The table below lists the formation energy and density of states near the Fermi level of 10 crystals that contain manganese, all calculated with PBE in CP2K 2026.2.

```
crystal        structure  formation energy (eV/atom)  DOS within 0.2 eV of the Fermi level (states/eV per atom)
MnCd           CsCl type                      0.2081                                                      0.743
Mg7Mn              Fm-3m                      0.1433                                                      0.586
Mn2Co3              Immm                      0.1185                                                      1.396
Mn2NiAuPb2           R3m                      0.0956                                                      0.486
LaMnCu              Imma                      0.0940                                                      1.031
MnAuSn      half-Heusler                     -0.1298                                                      0.298
MnCrTe2             Imm2                     -0.1983                                                      0.491
MnIrB4              Pmm2                     -0.2769                                                      0.320
MnP                 Pnma                     -0.6098                                                      0.486
La2MnAlO6            R-3                     -2.9026                                                      0.302
```

Looking down the columns, crystals with a higher formation energy usually also show a higher density of states near the Fermi level. For MnAuSn and MnP, the formation energy is -0.1298 eV/atom and -0.6098 eV/atom, and the density of states near the Fermi level is 0.298 states/eV per atom and 0.486 states/eV per atom. Here the crystal with the higher formation energy has the lower density of states near the Fermi level, against the tendency.

Compare Mn2NiAuPb2 and LaMnCu. Their formation energy is almost equal, 0.0956 eV/atom and 0.0940 eV/atom, while the density of states near the Fermi level is 0.486 states/eV per atom for Mn2NiAuPb2 and 1.031 states/eV per atom for LaMnCu. Of all the entries, La2MnAlO6 has the lowest formation energy (-2.9026 eV/atom), while MnCd has the highest (0.2081 eV/atom).